The table below lists the maximum shift of a host atom, outward shift of the neighbours and defect formation energy of 19 zirconium vacancies. All values were calculated with PET-OMat-S in UPET.

```
crystal,crystal structure,defect,max. shift of a host atom (Å),mean outward shift of neighbours (Å),defect formation energy (eV)
Zr3N4,Fd-3m,"Zr vacancy (6-fold site), cell of 27 atoms",0.237,0.23,6.95
ZrRuO4,Cmmm,"Zr vacancy, cell of 23 atoms",0.271,0.20,9.82
Ba2ZrO4,I4/mmm,"Zr vacancy, cell of 34 atoms",0.328,0.17,15.25
ZrHfO4,I4_1/a,"Zr vacancy, cell of 23 atoms",0.215,0.17,15.93
ZrHfCN,P3m1,"Zr vacancy, cell of 35 atoms",0.152,0.13,6.13
Zr5HfN6,P-6m2,"Zr vacancy (site 1 of 3), cell of 35 atoms",0.143,0.13,3.91
Zr2CN,P4/mmm,"Zr vacancy (next to 2 C and 4 N), cell of 31 atoms",0.107,0.10,4.87
ZrTiN,Pmn2_1,"Zr vacancy, cell of 23 atoms",0.152,0.09,3.32
Zr3NbC2N2,R-3m,"Zr vacancy (next to 3 C and 3 N), cell of 31 atoms",0.132,0.08,4.56
ZrTi3C3N,R3m,"Zr vacancy, cell of 31 atoms",0.093,0.08,6.13
ZrTa2C3,P-3m1,"Zr vacancy, cell of 23 atoms",0.069,0.04,5.62
Zr3GeO8,I-42m,"Zr vacancy (4-fold site), cell of 23 atoms",0.304,0.04,16.08
ZrTi4N5,R-3m,"Zr vacancy, cell of 39 atoms",0.085,0.03,2.46
ZrTaC2,P4/mmm,"Zr vacancy, cell of 31 atoms",0.050,0.02,6.26
ZrMoN2,P-6,"Zr vacancy (3-fold site), cell of 35 atoms",0.155,0.01,3.51
ZrZnNi4,F-43m,"Zr vacancy, cell of 23 atoms",0.321,-0.07,4.06
Zr2Sb,I4/mmm,"Zr vacancy (5-fold site), cell of 29 atoms",0.118,-0.09,1.91
ZrTiSi2,Pmc2_1,"Zr vacancy, cell of 31 atoms",0.168,-0.12,3.43
Zr6Ga2Pt,P-62m,"Zr vacancy (14-fold site), cell of 26 atoms",0.203,-0.20,2.06
```

The defect formation energy ranges from 1.91 eV for the Zr vacancy in Zr2Sb to 16.08 eV for the Zr vacancy in Zr3GeO8. As a rule, crystals with a larger outward shift of the neighbours also have a higher defect formation energy, though the tendency is not strict. The Zr vacancy in Zr5HfN6 and the Zr vacancy in ZrTaC2 show an exception. The outward shift of the neighbours is larger for the Zr vacancy in Zr5HfN6 (0.13 Å, against 0.02 Å for the Zr vacancy in ZrTaC2), yet the defect formation energy of the Zr vacancy in Zr5HfN6 is lower: 3.91 eV against 6.26 eV. Of the crystals listed, 4 contain oxygen. Their mean defect formation energy is 14.27 eV, while that of the others is 4.35 eV. Only neutral defects are included. Their energies are given for exchange of atoms with the pure elements.